# Longitudinal speed of sound and elastic constant C13 of crystals that contain silver

Calculations with WC in SIESTA were carried out for 10 crystals that contain silver, and the resulting longitudinal speed of sound and elastic constant C13 are collected in the table.

| crystal | longitudinal speed of sound (km/s) | C13 (GPa) |
|---|---|---|
| Al2NiAg (R-3m) | 5.5 | 72.6 |
| InAgS2 (R-3m) | 4.3 | 62.5 |
| InAgSe2 (R-3m) | 3.9 | 60.0 |
| InAgS2 (I-42d) | 4.1 | 59.8 |
| AlAgTe2 (I-42d) | 3.7 | 45.5 |
| GaAgTe2 (I-42d) | 3.5 | 44.5 |
| BaAg2Se2 (I4/mmm) | 3.6 | 41.8 |
| AgInTe2 (I-42d) | 3.2 | 39.3 |
| BaAgBi (P6_3/mmc) | 3.1 | 21.6 |
| Li2Ag (P6/mmm) | 3.9 | 20.9 |

- In terms of elastic constant C13, Al2NiAg comes out on top with 72.6 GPa, and Li2Ag at the bottom with 20.9 GPa.
- On the whole, longitudinal speed of sound increases along with elastic constant C13: where the elastic constant C13 is higher, the longitudinal speed of sound is usually higher too.
- A counterexample is given by GaAgTe2 and Li2Ag. Although GaAgTe2 has the higher elastic constant C13 (44.5 GPa against 20.9 GPa), a lower longitudinal speed of sound is obtained for it (3.5 km/s against 3.9 km/s).